**Computed mean nearest-neighbour distance and formation energy for a set of crystals that contain niobium**

This table summarises the mean nearest-neighbour distance and formation energy of 14 crystals that contain niobium. Each value comes from a PBEsol calculation run in VASP 6.6.1.

| crystal | structure | mean nearest-neighbour distance (Å) | formation energy (eV/atom) |
|---|---|---|---|
| ZrTaNb2W2 | Pmma | 2.808 | 0.023 |
| TiNb | CsCl type | 2.789 | 0.070 |
| NbW2Mo3 | C2/m | 2.727 | -0.057 |
| Nb3Cd | Pm-3n | 2.694 | 0.167 |
| NbCu | CsCl type | 2.674 | 0.199 |
| Ta3Nb3Ge2 | R32 | 2.630 | -0.263 |
| Nb2S5 | Pmmn | 2.253 | -0.649 |
| LaNbPb2O6 | P4/mmm | 2.245 | -1.963 |
| ZrHf2Nb2N5 | R3m | 2.215 | -1.688 |
| Ta3NbWC5 | Imm2 | 2.204 | -0.494 |
| TiTaNbN3 | Amm2 | 2.180 | -1.436 |
| Nb3VWC5 | R3m | 2.168 | -0.438 |
| Ta2NbVC3 | R3m | 2.141 | -0.621 |
| Ca2NbSnO6 | I4/m | 2.096 | -2.554 |

There is a broad tendency for a larger mean nearest-neighbour distance to go with a higher formation energy. Compare LaNbPb2O6 with Nb3VWC5: the former has the larger mean nearest-neighbour distance, at 2.245 Å against 2.168 Å, but its formation energy of -1.963 eV/atom is lower than the -0.438 eV/atom of Nb3VWC5.

It should be borne in mind that calculations of this kind leave open whether each crystal can be made, as some exist only on paper.